Table of band gap and effective hole mass for crystals of space group P2_1

Below are 11 crystals of space group P2_1. Their band gap and effective hole mass were computed at the PBEsol level with VASP 6.6.1.

```
crystal     band gap (eV)  hole mass (mₑ)
Na3AsSe2S2           0.77             0.8
Si2PN3               1.81             0.8
GaAsP2Se6            0.42             0.7
MgZnSi2N4            3.66             1.3
CaLiSiHO4            4.90             1.6
Zn3MoN4              0.39             0.8
Pd2TeSe2S            0.67             0.8
SiAsPO7              3.14             2.4
YAlGaN3              2.34             1.3
SiCO4                6.27             2.6
HfSnS4               0.78             1.1
```

The band gap and the effective hole mass go roughly hand in hand here. A larger band gap generally comes with a larger effective hole mass. Si2PN3 and HfSnS4 run against this tendency. Although Si2PN3 has the larger band gap (1.81 eV, compared with 0.78 eV for HfSnS4), its effective hole mass of 0.8 mₑ is smaller than the 1.1 mₑ of HfSnS4. Consider only the 3 crystals that contain oxygen. Their mean effective hole mass comes to 2.2 mₑ. The remaining crystals give a mean of 1.0 mₑ. Keep in mind that PBEsol tends to give band gaps below the measured values. We should keep one limit in mind. The calculations say nothing about whether each crystal can be made. Some are purely theoretical.